Here are 17 films that contain silicon with their density of states near the Fermi level and work function, all calculated with LDA in CP2K. The geometries are those relaxed with PBEsol, a separate step with another method.

| crystal | crystal structure | film | DOS within 0.2 eV of the Fermi level (states/eV per atom) | work function (eV) |
|---|---|---|---|---|
| MoSi2(100) | I4/mmm | 6.4 Å | 0.698 | 5.0 |
| TiSiGe(100) | Fdd2 | 6.1 Å | 0.771 | 4.1 |
| MnAl2Si(10-10) | P6_3/mmc | 3.4 Å | 0.380 | 3.5 |
| TiNiSi2(100) | Pmn2_1 | 3.8 Å | 0.615 | 4.7 |
| Ni9Si16Sn2(311) | – | 15 Å, Sn at the surface | 0.198 | 4.5 |
| CoSi2(111) | fluorite | 6.1 Å | 0.557 | 5.3 |
| Ni2SiGe(010) | P2_1/m | 10.1 Å | 0.400 | 4.7 |
| TiSi2(001) | Fddd | 10.6 Å | 0.559 | 4.0 |
| NiSi2(111) | fluorite | 9.3 Å | 0.354 | 4.6 |
| MoSi(001) | P2_13 | 4.8 Å | 0.683 | 5.1 |
| ZrNiSi2(100) | Pmn2_1 | 5.8 Å | 0.642 | 4.4 |
| TiNiSi(010) | Pnma | 5.4 Å | 1.317 | 4.6 |
| Si3GeC2(100) | I-4m2 | 8.2 Å | 0.181 | 4.6 |
| CoNiSiGe(100) | P2_1 | 9.0 Å | 0.614 | 4.8 |
| CoNiSi4(110) | I4_1/amd | 7.6 Å | 0.390 | 5.2 |
| Ti2VSi3(010) | Amm2 | 5.6 Å | 0.806 | 4.7 |
| LaCoSi(100) | P4/nmm | 10.0 Å | 0.561 | 3.2 |

CoSi2(111) has the largest work function in the table, 5.3 eV, and LaCoSi(100) the smallest, 3.2 eV. In this table, the density of states near the Fermi level does not follow the work function in any clear way.